### Films that contain scandium: ionisation energy and minimum direct gap

The calculations used revTPSS in VASP 6.6.1 and cover 6 films that contain scandium. For each, the table gives the ionisation energy and minimum direct gap. Structural relaxation was carried out earlier with a separate method, PBE.

```
crystal,crystal structure,film,ionisation energy (eV),minimum direct gap (eV)
YSc4N5(010),Immm,4.6 Å,3.2,0.53
YScInN3(110),I4mm,9.5 Å,3.7,0.78
ScGaN2(010),Pmmn,9.0 Å,4.1,1.88
Sc2GaN3(10-10),P-3m1,5.5 Å,5.3,2.23
MgScGaO4(11-20),R3m,6.7 Å,5.8,3.23
LuScO3(001),–,"12 Å, O at the surface",6.1,4.05
```

Ranking the crystals by ionisation energy gives the same sequence as ranking them by minimum direct gap.